Calculations with PBE0 in PySCF provided the band gaps of 9 crystals of space group P-4m2, which are listed in the table below. Structural relaxation preceded these calculations and was performed with PBEsol. The mean atomic mass follows from the chemical formula, so it does not depend on the calculations.

| crystal | mean atomic mass (u) | band gap (eV) |
|---|---|---|
| Al3InAs2P2 | 50.9 | 2.7 |
| Ga2AsP | 61.3 | 2.6 |
| Zn2TeSe | 84.3 | 2.4 |
| Al2SbP | 51.7 | 1.9 |
| Ga2SbP | 73.0 | 1.5 |
| HgCdSe2 | 117.7 | 1.0 |
| In2SbP | 95.6 | 0.9 |
| GaInSb2 | 107.0 | 0.0 |
| Hg2TeS | 140.2 | 0.0 |

In general, a larger band gap goes with a lower mean atomic mass, although the trend is not strict. The comparison of Ga2AsP with Al2SbP departs from the trend: the band gap is 2.6 eV for Ga2AsP and 1.9 eV for Al2SbP, but the mean atomic mass is 61.3 u and 51.7 u, so Ga2AsP has the higher value. The 5 crystals that contain phosphorus have a mean band gap of 1.9 eV, while the others average 0.8 eV. The series Al2SbP 1.9 eV, Ga2SbP 1.5 eV, In2SbP 0.9 eV differs in only one element, taken from successive rows of the same group. The band gap falls at each step.